**Computed band gap and energy above the bulk for sheets that contain oxygen**

Below are 9 sheets that contain oxygen. The columns give their band gap and energy above the bulk. These values come from PBE+D3(BJ) calculations in Quantum ESPRESSO 7.5.

```json
[
  {"crystal": "InClO", "form": "2 layers", "band gap (eV)": 2.55, "energy above the bulk (J/m²)": 0.212},
  {"crystal": "AgSO3F", "form": "2 layers", "band gap (eV)": 2.20, "energy above the bulk (J/m²)": 0.344},
  {"crystal": "MgSnI2O2", "form": "2 layers", "band gap (eV)": 0.00, "energy above the bulk (J/m²)": 0.409},
  {"crystal": "LiIO4", "form": "5 layers", "band gap (eV)": 1.81, "energy above the bulk (J/m²)": 0.355},
  {"crystal": "GaInO2", "form": "2 layers", "band gap (eV)": 0.25, "energy above the bulk (J/m²)": 0.474},
  {"crystal": "Ca2CuBr2O2", "form": "3 layers", "band gap (eV)": 0.00, "energy above the bulk (J/m²)": 0.357},
  {"crystal": "InBrO", "form": "2 layers", "band gap (eV)": 2.21, "energy above the bulk (J/m²)": 0.228},
  {"crystal": "AlHO2", "form": "3 layers", "band gap (eV)": 4.49, "energy above the bulk (J/m²)": 1.116},
  {"crystal": "CaH2O2", "form": "3 layers", "band gap (eV)": 3.73, "energy above the bulk (J/m²)": 0.527}
]
```

No clear link between the band gap and the energy above the bulk appears in this table. Of all crystals here, AlHO2 has the highest energy above the bulk. Its value is 1.116 J/m². The lowest energy above the bulk is that of InClO, at 0.212 J/m².